Computed degree of spin polarisation near the Fermi level, mean nearest-neighbour distance, net spin moment per atom and density of selected crystals of space group P6_3/mmc

The degree of spin polarisation near the Fermi level, mean nearest-neighbour distance, net spin moment per atom and density in this table were calculated for 8 crystals of space group P6_3/mmc with PBEsol. The calculations were run in VASP.

```json
[
  {"crystal": "NiPd3", "degree of spin polarisation (%)": 64.24, "mean nearest-neighbour distance (Å)": 2.65, "net moment per atom (μB)": 0.5, "density (g/cm³)": 11.5},
  {"crystal": "CoPd3", "degree of spin polarisation (%)": 73.82, "mean nearest-neighbour distance (Å)": 2.65, "net moment per atom (μB)": 0.8, "density (g/cm³)": 11.4},
  {"crystal": "Ni2Pd", "degree of spin polarisation (%)": 71.82, "mean nearest-neighbour distance (Å)": 2.41, "net moment per atom (μB)": 0.5, "density (g/cm³)": 10.2},
  {"crystal": "CePdAs", "degree of spin polarisation (%)": 89.09, "mean nearest-neighbour distance (Å)": 2.70, "net moment per atom (μB)": 0.3, "density (g/cm³)": 8.7},
  {"crystal": "CrNiGe", "degree of spin polarisation (%)": 1.75, "mean nearest-neighbour distance (Å)": 2.41, "net moment per atom (μB)": 0.6, "density (g/cm³)": 8.4},
  {"crystal": "InFeO3", "degree of spin polarisation (%)": 79.08, "mean nearest-neighbour distance (Å)": 1.96, "net moment per atom (μB)": 0.5, "density (g/cm³)": 6.5},
  {"crystal": "VBeN2", "degree of spin polarisation (%)": 21.87, "mean nearest-neighbour distance (Å)": 1.94, "net moment per atom (μB)": 0.1, "density (g/cm³)": 4.9},
  {"crystal": "NaNiO2", "degree of spin polarisation (%)": 80.81, "mean nearest-neighbour distance (Å)": 1.99, "net moment per atom (μB)": 0.2, "density (g/cm³)": 4.1}
]
```

CePdAs shows the largest mean nearest-neighbour distance in the table (2.70 Å), while the smallest belongs to VBeN2 (1.94 Å). Taken as a whole, the table shows a tendency for the mean nearest-neighbour distance to be larger in crystals whose density is higher. NiPd3 goes against this trend. Its density is higher than that of CePdAs, 11.5 g/cm³ against 8.7 g/cm³. Yet its mean nearest-neighbour distance is smaller, 2.65 Å against 2.70 Å.